# Crystals of space group R-3m that contain antimony: calculated mean nearest-neighbour distance and formation energy

This table collects the mean nearest-neighbour distance and formation energy of 8 crystals of space group R-3m that contain antimony. Each value was calculated in the unnamed plane-wave code with PBE.

```
crystal      mean nearest-neighbour distance (Å)  formation energy (eV/atom)
InCo4Ni2Sb                                  2.54                       0.125
InFeCo4NiSb                                 2.54                       0.079
B6Sb                                        1.82                       0.028
NaZn4Sb2                                    2.77                       0.012
GeSb2Se4                                    2.80                      -0.024
NaCu4Sb2                                    2.68                      -0.089
LiAg4Sb2                                    2.89                      -0.090
NaAg4Sb2                                    2.91                      -0.095
```

Crystals with a higher formation energy tend to have a smaller mean nearest-neighbour distance. One counterexample is InCo4Ni2Sb, whose formation energy of 0.125 eV/atom is higher than that of B6Sb (0.028 eV/atom). Its mean nearest-neighbour distance of 2.54 Å is nevertheless larger than the 1.82 Å found for B6Sb. With 2.91 Å, the mean nearest-neighbour distance of NaAg4Sb2 is the largest in the table. That of B6Sb, 1.82 Å, is the smallest.